## Crystals that contain magnesium: Young's modulus, Poisson's ratio and transverse speed of sound

Below are calculated Young's modulus, Poisson's ratio and transverse speed of sound for 12 crystals that contain magnesium. The values come from PET-MAD-S 1.6 calculations run in UPET. Unlike the other columns, the mean atomic mass does not come from the calculations but from the formula.

```
crystal,Young's modulus (GPa),mean atomic mass (u),Poisson's ratio,transverse speed of sound (km/s)
Mg4TiN4 (P-43m),204.68,22,0.2367,5.247
Mg5TeS4 (I-4m2),53.95,38,0.3300,2.822
Mg3PbTe2Se2 (R3m),75.62,87,0.2533,2.313
MgAlSe2I (P2/m),49.55,67,0.2552,2.213
Mg4CdSe5 (R3m),46.35,60,0.3381,2.153
MgCdSeS (Pmm2),48.13,62,0.3498,2.109
Mg3Te2Se (Imm2),39.56,68,0.3320,2.023
La4Mg3Zn (Im-3m),39.90,87,0.3059,1.794
BaSrMg2 (Cm),22.47,68,0.2822,1.745
Mg2Cd4HgSe7 (R3m),42.45,89,0.3532,1.727
Mg2Pb (CdI2 type),40.82,85,0.3233,1.652
Mg4Cd5HgTe10 (C222),29.75,107,0.3658,1.458
```

A higher transverse speed of sound mostly goes with a higher Young's modulus. Compare Mg3Te2Se and Mg2Cd4HgSe7: transverse speed of sound 2.023 km/s and 1.727 km/s, Young's modulus 39.56 GPa and 42.45 GPa. Despite the higher transverse speed of sound, Mg3Te2Se has the lower Young's modulus. Mg4TiN4 marks the upper end of the Young's modulus range with 204.68 GPa, and BaSrMg2 the lower end with 22.47 GPa.